Calculated longitudinal speed of sound and transverse speed of sound for crystals that contain gallium

This table covers 11 crystals that contain gallium. Its columns give the longitudinal speed of sound and transverse speed of sound. The numbers come from PBEsol calculations run in VASP.

| crystal | structure | longitudinal speed of sound (km/s) | transverse speed of sound (km/s) |
|---|---|---|---|
| Al2GaInO6 | Cm | 7.00 | 3.6 |
| AlGaCo2 | Heusler | 6.46 | 3.5 |
| GaInBP3 | Imm2 | 6.17 | 3.5 |
| GaCuS2 | I-42d | 5.55 | 2.9 |
| Al4Ga2Sb3P3 | Pm | 5.36 | 3.0 |
| GaInP2 | P-4m2 | 5.33 | 3.0 |
| AlGa2As3 | Cm | 5.16 | 3.0 |
| Ga3In2Sb5 | Imm2 | 3.81 | 2.1 |
| AlGaIn2Bi2As2 | Pmm2 | 3.53 | 1.9 |
| Ga4Te2Se3S | Cm | 3.12 | 1.9 |
| GaInCdTe4 | I-4 | 2.96 | 1.7 |

A pattern appears when we sort by longitudinal speed of sound. As the longitudinal speed of sound becomes higher, the transverse speed of sound mostly becomes higher. Some crystals may break the pattern. Not every crystal follows this trend. Compare GaCuS2 with GaInP2. GaCuS2 has the higher longitudinal speed of sound of the two, 5.55 km/s against 5.33 km/s. Yet its transverse speed of sound is lower, 2.9 km/s against 3.0 km/s. Which crystal has the highest transverse speed of sound? The answer is Al2GaInO6, with 3.6 km/s. The lowest transverse speed of sound is found for GaInCdTe4, with 1.7 km/s.